Density of states near the Fermi level and distance to the site's neighbours computed for point defects in crystals that contain titanium

This table holds density of states near the Fermi level and distance to the site's neighbours for 8 point defects in crystals that contain titanium, each obtained from PBE calculations run in VASP.

| crystal | crystal structure | defect | DOS within 0.4 eV of the Fermi level (states/eV per atom) | mean distance to neighbours (Å) |
|---|---|---|---|---|
| Ti2O | CdI2 type | 12.5% V | 0.499 | 2.143 |
| TiN | I4/mmm | Nb-doped, +2.25% biaxial strain in the (001) plane, cell of 32 atoms | 0.452 | 2.191 |
| Hf3Ti2N5 | R-3m | 6.67% C | 0.370 | 2.252 |
| HfTiSi2 | P2_1/m | 12.5% Al | 0.409 | 2.691 |
| Ti3Rh5 | Pbam | 8.33% Hf | 0.534 | 2.826 |
| TiTaSiGe | Pmm2 | 12.5% Al | 0.506 | 2.836 |
| TiNbSi2 | Immm | Hf-doped, cell of 32 atoms | 0.542 | 2.864 |
| Ti | hcp | 2.78% Mg | 1.254 | 2.931 |

Of all entries, Ti with 2.78% Mg reaches the highest density of states near the Fermi level (1.254 states/eV per atom), while Hf3Ti2N5 with 6.67% C has the lowest (0.370 states/eV per atom). Crystals with a larger distance to the site's neighbours mostly have a higher density of states near the Fermi level as well. Hf3Ti2N5 with 6.67% C and Ti2O with 12.5% V go against this: Hf3Ti2N5 with 6.67% C has the larger distance to the site's neighbours (2.252 Å against 2.143 Å), yet its density of states near the Fermi level is lower, 0.370 states/eV per atom against 0.499 states/eV per atom.